### Table of films with (110) faces with minimum direct gap, electron affinity and ionisation energy

Here we collect minimum direct gap, electron affinity and ionisation energy of 10 films with (110) faces, each value calculated with LDA using VASP. Before these calculations, another method, r2SCAN, relaxes the crystal structures.

| crystal | crystal structure | film | minimum direct gap (eV) | electron affinity (eV) | ionisation energy (eV) |
|---|---|---|---|---|---|
| MgZnO2(110) | P4/mmm | 17.0 Å | 2.73 | 3.5 | 4.9 |
| GaAs(110) | zinc blende | 10.0 Å | 0.93 | 4.4 | 5.1 |
| ZnCu2GeSe2S2(110) | Pmn2_1 | 10.0 Å | 0.95 | 4.2 | 5.2 |
| InCuSe2(110) | I-42d | 8.2 Å | 0.62 | 4.7 | 5.3 |
| Cd2TeSe(110) | Pmn2_1 | 8.0 Å | 0.91 | 4.7 | 5.6 |
| KCl(110) | CsCl type | 13.2 Å | 4.15 | 1.6 | 5.8 |
| BeSe(110) | zinc blende | 3.7 Å | 3.99 | 3.2 | 6.5 |
| ThSiO4(110) | I4_1/amd | 7.6 Å | 4.00 | 3.3 | 7.3 |
| TaAlO4(110) | I4_1md | 6.9 Å | 3.26 | 5.0 | 8.2 |
| SiO2(110) | rutile | 11.9 Å | 3.98 | 4.3 | 8.3 |

We see a general tendency for a larger minimum direct gap to go with a smaller electron affinity. Compare TaAlO4(110) with GaAs(110): the minimum direct gap of TaAlO4(110) is larger (3.26 eV against 0.93 eV), and still its electron affinity is larger, at 5.0 eV against 4.4 eV.